Results for the minimum direct gap and lattice parameter a of crystals of space group P3m1 that contain phosphorus

For 13 crystals of space group P3m1 that contain phosphorus, the minimum direct gap and lattice parameter a were computed at the r2SCAN level with GPAW. The values are given in the table.

```
crystal	minimum direct gap (eV)	a (Å)
YGa7P8	1.5	3.907
AlBPN	1.7	3.163
AlGa7P8	1.8	3.863
AlBSbP	1.4	3.763
AlBP2	1.2	3.513
Al2GaP3	2.5	3.876
Al2GaAs2P	1.9	3.970
AlIn3AsP3	1.1	4.119
Ga7InP8	1.3	3.897
GaBPN	0.7	3.202
Al3As2P	2.7	3.970
ScAlP2	2.1	4.020
GaIn2As2P	0.3	4.168
```

Of the crystals listed, GaIn2As2P had the largest lattice parameter a (4.168 Å) and AlBPN the smallest (3.163 Å). We found no systematic connection between the minimum direct gap and the lattice parameter a here.